# Computed minimum direct gaps for crystals of space group P-1

We used GPAW with HSE06@PBE to calculate the minimum direct gaps of 11 crystals of space group P-1. The table shows the values. All structures were first relaxed with PBE. The mean atomic mass is not a calculated result. It follows from the formula.

```
crystal     minimum direct gap (eV)  mean atomic mass (u)
RbCdGeAs2                      1.30                 84.07
Ag2CO3                         2.62                 45.96
Bi3AsO7                        3.40                 73.99
TaBi3O7                        3.72                 83.63
Cd2B2O5                        4.11                 36.27
Hg2B2O5                        4.36                 55.87
MgAs2H4O8                      5.46                 20.41
Cs2Li2SiO4                     5.54                 41.31
SrAs2H4O8                      5.75                 24.63
CaAs2H4O8                      5.75                 21.46
LiZnP2HO7                      6.49                 20.61
```

Crystals with a larger minimum direct gap mostly have a lower mean atomic mass. An exception is SrAs2H4O8. Its minimum direct gap is larger than that of MgAs2H4O8 (5.75 eV against 5.46 eV), but its mean atomic mass is higher: 24.63 u against 20.41 u.